# A look at minimum direct gap and lattice parameter a in crystals of space group I4/mmm that contain nitrogen

The table below lists the minimum direct gap and lattice parameter a of 17 crystals of space group I4/mmm that contain nitrogen, all calculated with PBEsol in Quantum ESPRESSO.

| crystal | minimum direct gap (eV) | a (Å) |
|---|---|---|
| Sc3Al2N5 | 0.21 | 3.0719 |
| Sc3AlN4 | 0.27 | 4.4039 |
| YSc2GaN4 | 0.43 | 4.5999 |
| Ba2ZnN2 | 0.44 | 4.1313 |
| Sc3GaN4 | 0.46 | 4.4322 |
| YSc2InN4 | 0.62 | 4.6372 |
| Sc3InN4 | 0.63 | 4.5109 |
| Y2GaN3 | 0.69 | 3.3767 |
| Ba2BeN2 | 0.78 | 4.0632 |
| Sr2ZnN2 | 0.81 | 3.8166 |
| Sr2HgN2 | 0.84 | 3.8321 |
| Sc2AlInN4 | 0.85 | 4.4288 |
| Ti2N2O | 0.94 | 3.7556 |
| Ca2ZnN2 | 1.05 | 3.5425 |
| Ca2BeN2 | 1.07 | 3.5162 |
| YAl2GaN4 | 1.68 | 4.5050 |
| Al3InN4 | 3.21 | 4.2620 |

In this set, the minimum direct gap does not follow the lattice parameter a in any obvious way. In Ca2ZnN2 1.05 eV, Sr2ZnN2 0.81 eV, Ba2ZnN2 0.44 eV, one element moves down its group while the rest stay the same, and each step lowers the minimum direct gap. Split the table in two. The 7 crystals that contain scandium average 0.50 eV in minimum direct gap, the others 1.15 eV.